For 15 crystals of space group Pc I calculated the Poisson's ratio, volume per atom, shear modulus and transverse speed of sound with PET-OMat-S, using UPET 0.3.1, and collected the results below.

```
crystal     Poisson's ratio  volume per atom (Å³)  shear modulus (GPa)  transverse speed of sound (km/s)
CsRbBr8                0.29                  41.5                 2.24                               0.8
Na2AlGaTe4             0.35                  35.1                 7.27                               1.4
Li2AlGaSe4             0.28                  23.9                18.68                               2.2
ZnCd2HgS4              0.34                  24.7                20.16                               2.0
HfSnS4                 0.30                  20.7                36.30                               2.5
HfVS4                  0.31                  18.2                37.76                               2.6
HfTiS4                 0.31                  18.7                40.65                               2.8
CoNi2Cu4Ir             0.32                  11.9                69.15                               2.5
Mg2SiSnN4              0.27                  12.5                77.24                               4.3
TiNbO4                 0.31                  11.6                88.10                               4.2
HfVO4                  0.30                  10.9                92.45                               3.5
Zn2SiGeN4              0.25                  11.1               104.54                               4.4
CoNiRhRu               0.29                  12.6               105.44                               3.2
HfWN2O2                0.29                  11.1               110.38                               3.2
TaNbP2                 0.26                  16.0               111.69                               3.6
```

The shear modulus runs from 2.24 GPa for CsRbBr8 up to 111.69 GPa for TaNbP2. On the whole, shear modulus goes up with transverse speed of sound: where the transverse speed of sound is higher, the shear modulus tends to be higher too. This does not hold for Mg2SiSnN4 and HfWN2O2, though: the transverse speed of sound of Mg2SiSnN4 is higher (4.3 km/s compared with 3.2 km/s), yet its shear modulus is lower than that of HfWN2O2 (77.24 GPa compared with 110.38 GPa). A further exception: TiNbO4 has a higher transverse speed of sound than CoNiRhRu (4.2 km/s and 3.2 km/s), and still its shear modulus of 88.10 GPa is lower than the 105.44 GPa of CoNiRhRu. For the 3 crystals that contain nitrogen, the shear modulus averages 97.39 GPa. The others average 52.49 GPa.